For 13 crystals of space group I-42d, I calculated the elastic constant C12, Debye temperature, elastic constant C13 and elastic constant C44 with SevenNet-l3i5 in SevenNet 0.13.0. The results are in the table below.

| crystal | C12 (GPa) | elastic Debye temperature (K) | C13 (GPa) | C44 (GPa) |
|---|---|---|---|---|
| In2SnTe | 28.73 | 106.6 | 26.8 | 5.64 |
| CdSiSb2 | 35.67 | 169.5 | 35.4 | 16.38 |
| CdSnAs2 | 40.71 | 188.5 | 39.5 | 19.71 |
| ZnSnAs2 | 42.52 | 207.3 | 40.5 | 22.55 |
| CdSiAs2 | 50.00 | 231.1 | 48.5 | 26.37 |
| Ga2AsP | 50.42 | 324.2 | 51.1 | 44.53 |
| MgHfAs2 | 51.17 | 156.3 | 51.0 | 13.54 |
| MgSiAs2 | 51.88 | 279.1 | 49.3 | 28.77 |
| MgSiP2 | 53.95 | 432.1 | 58.3 | 41.56 |
| ZnBeS2 | 62.88 | 437.3 | 60.2 | 52.60 |
| CuGeP2 | 86.23 | 302.0 | 79.5 | 34.70 |
| MgSiN2 | 104.15 | 843.3 | 149.7 | 164.48 |
| GeSn2N4 | 130.54 | 437.0 | 89.8 | 70.07 |

At 149.7 GPa, the elastic constant C13 of MgSiN2 is the highest in the table. That of In2SnTe, at 26.8 GPa, is the lowest. Crystals with a higher elastic constant C13 tend, on the whole, to have a higher elastic constant C12 as well. This does not hold for Ga2AsP and MgSiAs2. The elastic constant C13 of Ga2AsP is higher, at 51.1 GPa against 49.3 GPa, but its elastic constant C12 is lower, at 50.42 GPa against 51.88 GPa. In the series MgSiN2 149.7 GPa, MgSiP2 58.3 GPa, MgSiAs2 49.3 GPa, where only one element changes down a group of the periodic table, the elastic constant C13 falls at each step.